For 9 crystals of space group P2/m we calculated the density and volume per atom with PBEsol in GPAW, and the results are gathered in the table below. The mean atomic mass is included for reference and is fixed by the formula, not by any calculation.

| crystal | mean atomic mass (u) | density (g/cm³) | volume per atom (Å³) |
|---|---|---|---|
| Ta5V | 159 | 15.551 | 17.0 |
| MgInTe2I | 104 | 5.393 | 32.1 |
| AlWMo2 | 101 | 10.968 | 15.2 |
| CuAgRu2 | 93 | 11.294 | 13.7 |
| TaNb3Se8 | 91 | 7.116 | 21.2 |
| ZrTa7C8 | 91 | 13.530 | 11.2 |
| Al2GaTl | 82 | 6.828 | 19.9 |
| ZrHf2GeO8 | 54 | 7.599 | 11.8 |
| MgAlSi4 | 27 | 2.492 | 18.2 |

MgInTe2I shows the largest volume per atom in this set, 32.1 Å³, and ZrTa7C8 the smallest, 11.2 Å³. Sorting the table by volume per atom shows the density mostly falling, so crystals with a larger volume per atom usually have a lower density.

One exception to this is Ta5V, which has a larger volume per atom than ZrHf2GeO8 (17.0 Å³ against 11.8 Å³), yet its density of 15.551 g/cm³ is higher than the 7.599 g/cm³ of ZrHf2GeO8. The comparison between Ta5V and ZrHf2GeO8 shows that volume per atom does not settle density alone. The atoms of Ta5V occupy more space, but with a mean atomic mass of 159 u against 54 u, they are heavy enough to make Ta5V the denser crystal, as density is mean atomic mass over volume per atom. Likewise, TaNb3Se8 has a larger volume per atom than MgAlSi4, with 21.2 Å³ against 18.2 Å³, and still its density of 7.116 g/cm³ is higher than the 2.492 g/cm³ found for MgAlSi4. Density is the mean atomic mass divided by the volume per atom, so the higher density of TaNb3Se8 compared with MgAlSi4, despite its larger volume per atom, comes down to heavier atoms: 91 u on average for TaNb3Se8 against 27 u for MgAlSi4.